**Crystals of space group P6_3mc: calculated volume per atom, density, density of states near the Fermi level and formation energy**

Using the unnamed code at the r2SCAN level, we calculated the volume per atom, density, density of states near the Fermi level and formation energy of 12 crystals of space group P6_3mc. The results are tabulated below.

| crystal | volume per atom (Å³) | density (g/cm³) | DOS within 0.2 eV of the Fermi level (states/eV per atom) | formation energy (eV/atom) |
|---|---|---|---|---|
| TiRuWC | 12.7 | 11.31 | 0.621 | −0.385 |
| TaAlMoC | 13.8 | 9.53 | 0.392 | −0.402 |
| MgAuSn | 22.3 | 8.45 | 0.326 | −0.342 |
| ZrTaAlC | 15.6 | 8.26 | 0.319 | −0.710 |
| ScAlAu | 18.4 | 8.10 | 0.475 | −0.808 |
| TiTaAlC | 14.0 | 7.94 | 0.325 | −0.766 |
| YNbInC | 18.6 | 6.88 | 0.342 | −0.554 |
| CrAlMoC | 12.1 | 6.42 | 0.599 | −0.135 |
| LiGaGe | 17.1 | 4.85 | 0.026 | −0.319 |
| LiYGe | 20.0 | 4.66 | 0.142 | −0.814 |
| LiScGe | 17.1 | 4.04 | 0.191 | −0.726 |
| CuGeSN | 20.2 | 3.74 | 0.110 | 0.667 |

The density ranges from 3.74 g/cm³ for CuGeSN to 11.31 g/cm³ for TiRuWC. On the whole, the density of states near the Fermi level tends to rise with the density.

MgAuSn and CrAlMoC go against this tendency. MgAuSn has the higher density (8.45 g/cm³ against 6.42 g/cm³), yet its density of states near the Fermi level is lower (0.326 states/eV per atom against 0.599 states/eV per atom). Averaged over the 4 crystals that contain germanium, the density is 4.32 g/cm³. The remaining crystals average 8.36 g/cm³. It should be borne in mind that calculations of this kind leave open whether each crystal can be made, as some exist only on paper.